Volume per atom, band gap, density and formation energy of crystals of space group P6_3/mmc that contain selenium

The table lists the volume per atom, band gap, density and formation energy of 8 crystals of space group P6_3/mmc that contain selenium. All values were calculated with r2SCAN in GPAW.

| crystal | volume per atom (Å³) | band gap (eV) | density (g/cm³) | formation energy (eV/atom) |
|---|---|---|---|---|
| CuSe | 20.032 | 0.0 | 5.907 | −0.18 |
| GaSe | 24.570 | 0.0 | 5.025 | −0.36 |
| Zr2SeC | 16.455 | 0.0 | 6.898 | −1.43 |
| GaInSe3 | 24.871 | 0.0 | 5.628 | −0.51 |
| LiSe | 19.589 | 0.5 | 3.641 | −1.01 |
| CdSe | 27.416 | 0.7 | 5.796 | −0.66 |
| PbSe | 35.877 | 1.4 | 6.623 | −0.55 |
| Cs3AuSe | 55.449 | 2.1 | 4.041 | −0.72 |

In this table, the band gap tends to be larger where the volume per atom is larger. Compare GaInSe3 with LiSe. The volume per atom of GaInSe3 is larger, at 24.871 Å³ versus 19.589 Å³. Its band gap, at 0.0 eV versus 0.5 eV, is smaller all the same.